This table gathers calculated values of the volume per atom and density for 14 elemental crystals. All of them come from rSCAN calculations run in VASP.

```json
[
  {"crystal": "Ni (hcp)", "volume per atom (Å³)": 10.5, "density (g/cm³)": 9.290},
  {"crystal": "Co (fcc)", "volume per atom (Å³)": 10.8, "density (g/cm³)": 9.080},
  {"crystal": "C (diamond)", "volume per atom (Å³)": 5.6, "density (g/cm³)": 3.549},
  {"crystal": "Au (P6_3/mmc)", "volume per atom (Å³)": 17.6, "density (g/cm³)": 18.607},
  {"crystal": "Sn (P6_3/mmc)", "volume per atom (Å³)": 35.4, "density (g/cm³)": 5.561},
  {"crystal": "Ti (hcp)", "volume per atom (Å³)": 17.2, "density (g/cm³)": 4.622},
  {"crystal": "In (bcc)", "volume per atom (Å³)": 26.5, "density (g/cm³)": 7.197},
  {"crystal": "Bi (bcc)", "volume per atom (Å³)": 31.2, "density (g/cm³)": 11.121},
  {"crystal": "Al (I-43d)", "volume per atom (Å³)": 17.2, "density (g/cm³)": 2.599},
  {"crystal": "Cu (hcp)", "volume per atom (Å³)": 11.5, "density (g/cm³)": 9.184},
  {"crystal": "Li (fcc)", "volume per atom (Å³)": 21.1, "density (g/cm³)": 0.547},
  {"crystal": "Si (P6_3/mmc)", "volume per atom (Å³)": 20.1, "density (g/cm³)": 2.325},
  {"crystal": "W (fcc)", "volume per atom (Å³)": 16.3, "density (g/cm³)": 18.768},
  {"crystal": "Zn (hcp)", "volume per atom (Å³)": 14.5, "density (g/cm³)": 7.463}
]
```

Of the crystals in the table, W has the highest density, at 18.768 g/cm³, and Li the lowest density, at 0.547 g/cm³. The values for volume per atom and density appear unrelated in this table. The mean atomic mass in u, divided by the volume per atom in Å³ and multiplied by 1.6605, gives the density in g/cm³.